For 13 crystals of space group P4/mbm, the table gives the density and volume per atom, as calculated with PET-OMAD-S in UPET.

```
crystal   density (g/cm³)  volume per atom (Å³)
NaNbO3              4.580                11.884
WSe3                4.986                35.031
Ca3Hg2              5.954                29.084
WTeO6               6.167                13.713
Sc2Ni2Sn            6.592                16.425
Y2AgGe2             6.835                20.940
NaTaO3              7.024                11.912
SrHfO3              7.746                13.468
Y2Pd2Pb             9.121                21.769
Li2Pb5              9.330                26.695
Ca2Au2Pb            9.377                24.130
TaNb2B2            10.348                12.464
Ta3Ga2             13.990                16.197
```

Range of the volume per atom: from 11.884 Å³ for NaNbO3 to 35.031 Å³ for WSe3. No clear link between density and volume per atom is visible here. ρ = (mean atomic mass / volume per atom) × 1.6605, with mass in u, volume in Å³, and ρ in g/cm³. Of the crystals, 4 contain oxygen. Their mean volume per atom is 12.744 Å³, against 22.526 Å³ for the others.